### Comparing point defects in crystals that contain vanadium by density of states near the Fermi level, maximum shift of a host atom, outward shift of the neighbours and maximum atomic spin moment

Here are 6 point defects in crystals that contain vanadium with their density of states near the Fermi level, maximum shift of a host atom, outward shift of the neighbours and maximum atomic spin moment. Every value comes from an rVV10 calculation run in the unnamed code.

```
crystal     crystal structure                                              defect  DOS within 0.4 eV of the Fermi level (states/eV per atom)  max. shift of a host atom (Å)  mean outward shift of neighbours (Å)  max. spin moment of an atom (μB)
VMoTe3S                  P3m1                  S-on-Mo antisite, cell of 24 atoms                                                       0.58                           0.21                                  0.13                             0.876
V2Mo2Te7Se               P3m1          Te vacancy (site 6 of 7), cell of 35 atoms                                                       0.39                           1.72                                  0.49                             1.613
VSnTe4                   P2/m                        Sn vacancy, cell of 23 atoms                                                       0.73                           0.61                                 -0.27                             1.367
VMoSe4                  P-6m2                  V-on-Mo antisite, cell of 24 atoms                                                       0.42                           0.05                                 -0.05                             0.893
VPtSnS6                    Cm  S vacancy (next to 2 Sn and 1 V), cell of 26 atoms                                                       0.37                           0.55                                  0.21                             1.616
NbVMo2S8                P-6m2                 Nb-on-Mo antisite, cell of 36 atoms                                                       0.41                           0.04                                  0.04                             0.768
```

The density of states near the Fermi level generally moves against the outward shift of the neighbours. Crystals with a larger outward shift of the neighbours mostly show a lower density of states near the Fermi level, even if not all of them do. The trend does not hold for the S-on-Mo antisite in VMoTe3S and the V-on-Mo antisite in VMoSe4. With 0.13 Å against -0.05 Å, the S-on-Mo antisite in VMoTe3S is the one whose outward shift of the neighbours is larger, but its density of states near the Fermi level is higher (0.58 states/eV per atom against 0.42 states/eV per atom). The Te vacancy in V2Mo2Te7Se has the largest outward shift of the neighbours in the table, at 0.49 Å, and the Sn vacancy in VSnTe4 the smallest, at -0.27 Å.